## Hydrogen interstitials and their maximum gap near the Fermi level and defect formation energy

The table below lists maximum gap near the Fermi level and defect formation energy for 10 hydrogen interstitials, all calculated with PBEsol in Quantum ESPRESSO 7.5.

```
crystal     crystal structure                                                                    defect  max. gap near the Fermi level (eV)  defect formation energy (eV)
HfTiO4                 P2_1/m                                          H interstitial, cell of 25 atoms                                 3.4                           1.1
NaF                 rock salt                                          H interstitial, cell of 33 atoms                                 2.6                           3.0
Mg2ZnO3                 P-3m1  H interstitial, +3% biaxial strain in the (0001) plane, cell of 25 atoms                                 2.4                           2.5
BaTi2PbO6                Pmm2                                          H interstitial, cell of 31 atoms                                 2.1                           0.7
AlGaIn2O6                  R3                                          H interstitial, cell of 41 atoms                                 2.0                           1.2
LiMgN                    Pnma                                          H interstitial, cell of 25 atoms                                 2.0                           1.7
NiP2O6                  P-31m                                          H interstitial, cell of 28 atoms                                 1.7                           0.7
Cs2LiSbCl6             P4/mmm                                          H interstitial, cell of 31 atoms                                 1.3                           0.7
BaSe                rock salt                                          H interstitial, cell of 33 atoms                                 1.0                           1.5
GaP                      R-3m                                          H interstitial, cell of 29 atoms                                 0.6                           1.6
```

Sorting the table by defect formation energy does not bring the maximum gaps near the Fermi level into any clear order. Defect energies are given for neutral defects, with atoms exchanged with the pure elements.